# Crystals that contain oxygen: density and mean nearest-neighbour distance

The density and mean nearest-neighbour distance in the following table were computed in SevenNet with SevenNet-0, for 15 crystals that contain oxygen. The mean atomic mass in the table is not a result of the calculations. It follows directly from the formula.

| crystal | density (g/cm³) | mean nearest-neighbour distance (Å) | mean atomic mass (u) |
|---|---|---|---|
| AlGaN2O8 (C2) | 3.11 | 1.45 | 21 |
| Li2SO4 (P2_1/c) | 2.11 | 1.62 | 16 |
| SiGeO4 (P6_3) | 2.68 | 1.64 | 27 |
| HfSi2GeO8 (C2) | 3.13 | 1.67 | 36 |
| ScAlSi2O7 (C2) | 3.38 | 1.70 | 22 |
| HfTiSi2O8 (I-4) | 6.00 | 1.74 | 34 |
| BaTiAl2O6 (P4/mmm) | 5.22 | 2.00 | 34 |
| LiNbO3 (R-3c) | 4.40 | 2.01 | 30 |
| SrTi3Pb2O9 (Amm2) | 6.86 | 2.02 | 53 |
| BaSrHfTiO6 (Amm2) | 6.55 | 2.12 | 55 |
| Mg2Cu2CO (R3m) | 4.77 | 2.13 | 34 |
| Ba3CaTi4O12 (Im-3m) | 5.42 | 2.16 | 42 |
| SrZrRuPbO6 (Pmmm) | 7.03 | 2.19 | 58 |
| BaNb2PbO6 (I4/mmm) | 7.38 | 2.24 | 63 |
| Rb2O (antifluorite) | 3.85 | 2.97 | 62 |

There is a general tendency for the mean nearest-neighbour distance and the mean atomic mass to rise together, though not in every case. This does not hold for LiNbO3 and HfSi2GeO8. Although LiNbO3 has a larger mean nearest-neighbour distance, 2.01 Å against 1.67 Å, its mean atomic mass of 30 u is lower than the 36 u of HfSi2GeO8. BaSrHfTiO6 and Mg2Cu2CO are a useful pair here: almost the same mean nearest-neighbour distance (2.12 Å versus 2.13 Å), but a clearly different mean atomic mass (55 u versus 34 u).